Results for crystals of space group P31m that contain sulfur: calculated lattice parameter c, mean nearest-neighbour distance and longitudinal speed of sound

Listed below are the lattice parameter c, mean nearest-neighbour distance and longitudinal speed of sound of 13 crystals of space group P31m that contain sulfur, as obtained from calculations at the PBEsol level with the unnamed code.

| crystal | c (Å) | mean nearest-neighbour distance (Å) | longitudinal speed of sound (km/s) |
|---|---|---|---|
| Al2GaAg3S6 | 6.7506 | 2.401 | 5.1 |
| AlGa2Ag3S6 | 6.7480 | 2.406 | 4.9 |
| Mg3Zn2CdSe3S3 | 6.5553 | 2.410 | 4.7 |
| Mg3ZnCd2Se3S3 | 6.6380 | 2.443 | 4.5 |
| MgZn5Te3S3 | 6.7294 | 2.424 | 4.3 |
| Zn6Te3SeS2 | 6.6898 | 2.418 | 4.2 |
| MgCd5SeS5 | 6.7277 | 2.502 | 4.2 |
| ZnCd5SeS5 | 6.7024 | 2.448 | 4.2 |
| Cd6SeS5 | 6.7607 | 2.530 | 4.0 |
| Cd5HgSeS5 | 6.7738 | 2.532 | 3.9 |
| Cd6Se5S | 6.9681 | 2.587 | 3.6 |
| Cd6Te3SeS2 | 7.1802 | 2.614 | 3.4 |
| Cd6Te3Se2S | 7.2251 | 2.633 | 3.4 |

The largest mean nearest-neighbour distance in the table belongs to Cd6Te3Se2S, with 2.633 Å. At the other end of the range lies Al2GaAg3S6, with 2.401 Å. An inverse relation between longitudinal speed of sound and mean nearest-neighbour distance is apparent. Crystals whose longitudinal speed of sound is higher generally have a smaller mean nearest-neighbour distance, though not in every case. One departure from the trend concerns Mg3ZnCd2Se3S3 and Zn6Te3SeS2. With 4.5 km/s against 4.2 km/s, Mg3ZnCd2Se3S3 has the higher longitudinal speed of sound, but its mean nearest-neighbour distance (2.443 Å) is larger than that of Zn6Te3SeS2 (2.418 Å). These calculations do not indicate whether each crystal can be produced. Some of the crystals considered exist only on paper.